Calculated minimum direct gaps of crystals that contain oxygen

We calculated the minimum direct gaps for 17 crystals that contain oxygen and collected the results in the table below. The method was PBEsol+D3, and the program was SIESTA 5.4.2. Before these calculations, the crystal structures had been relaxed with r2SCAN. We did not calculate the mean atomic mass. It came straight from the formula of each crystal. We should add that not every crystal in this list is known to be makeable. Calculations like ours do not show this, and some of the crystals exist only on paper.

```
crystal            minimum direct gap (eV)  mean atomic mass (u)
Ga2In2GeO8 (C2/m)                     1.42                  43.8
InGaZnO4 (R3m)                        1.25                  44.8
Si3GeO8 (C2)                          4.86                  23.7
MgGaInO4 (R3m)                        2.16                  39.0
RbSn2N3O12 (R-3)                      2.54                  30.9
KSbO3 (R-3)                           3.08                  41.8
La4SeS3O4 (Cm)                        1.71                  66.2
SiGe2SnO8 (C2/m)                      1.71                  35.0
KBrO3 (R3m)                           3.66                  33.4
Ga8GeSnO16 (P-1)                      2.04                  38.7
SrPbO3 (P6_3mc)                       1.31                  68.6
SnSiO4 (P2)                           2.12                  35.1
GaInCdO4 (R3m)                        0.61                  51.6
SiCO4 (I4_1md)                        4.84                  17.3
RbSn2As3O12 (R-3)                     2.53                  41.1
Ba3In2O6 (I4/mmm)                     1.40                  67.1
MgZnO2 (Cm)                           1.91                  30.4
```

As a rule, a higher mean atomic mass went along with a smaller minimum direct gap in this table. The rule was a tendency, and it had exceptions. Not all crystals followed this. Compared with MgZnO2, KSbO3 had a higher mean atomic mass, 41.8 u against 30.4 u, and still a larger minimum direct gap, 3.08 eV against 1.91 eV. We found a further exception when we compared RbSn2As3O12 with SiGe2SnO8. The mean atomic mass of RbSn2As3O12 was higher, at 41.1 u against 35.0 u, while its minimum direct gap was larger, at 2.53 eV against 1.71 eV. We split the table into two groups. The 4 crystals that contain silicon had a mean minimum direct gap of 3.38 eV, and the rest had a mean of 1.97 eV. Of all the crystals, Si3GeO8 had the largest minimum direct gap (4.86 eV), while GaInCdO4 had the smallest (0.61 eV).